**Worked example with crystals that contain gallium: band gaps**

In this example, ABINIT and PBEsol were used to calculate the band gaps for 16 crystals that contain gallium, and the results are collected in the table below. The column with the mean atomic mass is worked out from the formula and is not an output of the calculations.

| crystal | structure | band gap (eV) | mean atomic mass (u) |
|---|---|---|---|
| Al2GaIn3N6 | Cm | 0.79 | 46.0 |
| KNaGa2O4 | C2/m | 3.04 | 33.2 |
| Ga5As2P3 | C2 | 1.23 | 59.1 |
| Ga2PN | P3m1 | 0.00 | 46.1 |
| AlGaS3 | Cm | 1.25 | 38.6 |
| AlGa2AsP2 | Cm | 1.36 | 50.5 |
| Al6GaBP8 | P1 | 1.22 | 30.6 |
| AlGa5As4P2 | Pmm2 | 1.03 | 61.4 |
| Y6ScGaN8 | P2/m | 0.24 | 47.5 |
| ScGaO3 | R32 | 3.87 | 32.5 |
| Mg2Al3GaO8 | R-3m | 4.45 | 23.4 |
| AlGaB2N4 | Cm | 3.93 | 21.8 |
| GaIn2N3 | P3m1 | 0.00 | 56.9 |
| GaIn4As2P3 | Cm | 0.00 | 77.2 |
| GaAlN2 | P4/mmm | 1.08 | 31.2 |
| Ga5SbP6 | P3m1 | 0.00 | 54.7 |

Look at Ga5As2P3 next to Al6GaBP8. Both have about the same band gap (1.23 eV against 1.22 eV), but the mean atomic mass is 59.1 u for Ga5As2P3 and 30.6 u for Al6GaBP8. Next, compare band gap and mean atomic mass. In this table, a larger band gap usually goes along with a lower mean atomic mass.

Not every pair follows it. Compare Ga5As2P3 and Ga2PN: the band gap of Ga5As2P3 is 1.23 eV, that of Ga2PN is 0.00 eV, but for the mean atomic mass we find 59.1 u for Ga5As2P3 and 46.1 u for Ga2PN, so the mean atomic mass of Ga5As2P3 is higher. The 3 crystals that contain oxygen have a mean band gap of 3.79 eV. For the others, the mean is 0.93 eV.